Listed here are 12 point defects in crystals that contain indium, each with its distance to the site's neighbours and change in volume per atom as calculated in the unnamed code at the r2SCAN+rVV10 level.

| crystal | crystal structure | defect | mean distance to neighbours (Å) | change in volume (%) |
|---|---|---|---|---|
| Sc4InN3 | P6_3/mmc | V-doped, cell of 48 atoms | 2.0382 | -1.30 |
| InN | zinc blende | 3.7% Zr | 2.0838 | 0.29 |
| In2O3 | R-3c | Sn-doped, cell of 40 atoms | 2.1054 | 0.56 |
| ScAlGaInO6 | R3 | Pb-doped, cell of 40 atoms | 2.3185 | 1.37 |
| Ga3InTeSe3 | P3m1 | Si-doped, cell of 32 atoms | 2.3944 | 0.00 |
| Ga2In6As7P | Pm | Si-doped, cell of 32 atoms | 2.4011 | 0.08 |
| Ga2In2TeSe3 | Cm | P-doped, +1% biaxial strain in the (100) plane, cell of 32 atoms | 2.4343 | -1.67 |
| GaInBiAs | R3m | Zn-doped, cell of 28 atoms | 2.5490 | -1.93 |
| In7As4P3 | R3 | Si-doped, cell of 28 atoms | 2.5552 | 0.49 |
| InSe | P-6m2 | 25% Fe | 2.5959 | -11.05 |
| GaInSb2 | C2 | 16.7% Se | 2.6799 | -0.58 |
| InCuSe2 | I-42d | Sb-doped, cell of 32 atoms | 2.8344 | 4.59 |

No clear trend links the change in volume per atom to the distance to the site's neighbours in the data shown here. The largest change in volume per atom in the table belongs to Sb-doped InCuSe2 (4.59 %), and the smallest to InSe with 25% Fe (-11.05 %).